Crystals with the Heusler structure that contain mercury: calculated volume per atom and Fermi velocity

The table below lists the volume per atom and Fermi velocity of 8 crystals with the Heusler structure that contain mercury, calculated with PBE in GPAW. With PBE, the calculated volumes are typically slightly larger than measured, so the densities come out slightly too low.

```json
[
  {"crystal": "CdFe2Hg", "volume per atom (Å³)": 16.62, "mean Fermi velocity (×10⁵ m/s)": 1.5},
  {"crystal": "CdCo2Hg", "volume per atom (Å³)": 15.51, "mean Fermi velocity (×10⁵ m/s)": 1.6},
  {"crystal": "TiCo2Hg", "volume per atom (Å³)": 13.96, "mean Fermi velocity (×10⁵ m/s)": 2.7},
  {"crystal": "Mn2CdHg", "volume per atom (Å³)": 17.70, "mean Fermi velocity (×10⁵ m/s)": 4.1},
  {"crystal": "ZrCu2Hg", "volume per atom (Å³)": 16.49, "mean Fermi velocity (×10⁵ m/s)": 5.5},
  {"crystal": "Li2MgHg", "volume per atom (Å³)": 18.17, "mean Fermi velocity (×10⁵ m/s)": 9.9},
  {"crystal": "LiMg2Hg", "volume per atom (Å³)": 19.60, "mean Fermi velocity (×10⁵ m/s)": 11.2},
  {"crystal": "CuHg2Sn", "volume per atom (Å³)": 22.36, "mean Fermi velocity (×10⁵ m/s)": 11.3}
]
```

At 22.36 Å³, the volume per atom of CuHg2Sn is the largest in the set. At the other end, TiCo2Hg has a volume per atom of 13.96 Å³. There is a broad tendency for a larger volume per atom to go with a higher Fermi velocity. The tendency does not hold for CdFe2Hg and TiCo2Hg. The volume per atom is 16.62 Å³ for CdFe2Hg and 13.96 Å³ for TiCo2Hg, while the Fermi velocity is 1.5 ×10⁵ m/s and 2.7 ×10⁵ m/s respectively, so the Fermi velocity of CdFe2Hg is lower. A near-identical volume per atom, 16.62 Å³ for CdFe2Hg and 16.49 Å³ for ZrCu2Hg, does not bring a similar Fermi velocity. The values are 1.5 ×10⁵ m/s and 5.5 ×10⁵ m/s.